**Comparison of point defects in crystals that contain oxygen by maximum shift of a host atom and maximum gap near the Fermi level**

Below are 13 point defects in crystals that contain oxygen with their maximum shift of a host atom and maximum gap near the Fermi level, each calculated in VASP 6.6.1 using LDA.

```
crystal,crystal structure,defect,max. shift of a host atom (Å),max. gap near the Fermi level (eV)
Sr3Ca2O5,C2/m,"Sr vacancy (site 1 of 2), cell of 29 atoms",0.24,3.607
ZrSiO4,I4_1/amd,"Si-on-Zr antisite, cell of 36 atoms",0.46,3.605
CsAlO2,Fd-3m,"O vacancy, cell of 31 atoms",0.17,3.127
LiAsO3,R-3,"As vacancy, cell of 39 atoms",0.39,3.053
HfSnO4,Cmmm,"Hf-on-Sn antisite, cell of 24 atoms",0.01,2.601
Mg3Zn2O5,C2/m,"O vacancy (next to 5 Mg and 1 Zn), cell of 29 atoms",0.47,2.386
Cs4WSeO6,P3,"Cs vacancy (site 4 of 4), cell of 35 atoms",0.32,2.383
SiO2,P4_32_12,"Si interstitial, cell of 25 atoms",0.80,2.264
MgZnO2,P3m1,"O vacancy (site 2 of 8), cell of 47 atoms",0.34,1.809
MgTiBi2O6,R3,"Bi vacancy (site 2 of 2), cell of 29 atoms",0.46,1.777
MgZn3O4,P3m1,"O vacancy (site 4 of 4), cell of 31 atoms",0.30,1.706
Ga3InGeO8,Cm,"O interstitial, cell of 27 atoms",0.99,1.432
CuBiSeO,P4/nmm,"Bi vacancy, cell of 31 atoms",0.17,0.483
```

At the top in maximum gap near the Fermi level stands the Sr vacancy in Sr3Ca2O5 with 3.607 eV, at the bottom the Bi vacancy in CuBiSeO with 0.483 eV. Knowing the maximum gap near the Fermi level of a crystal here says little about its maximum shift of a host atom.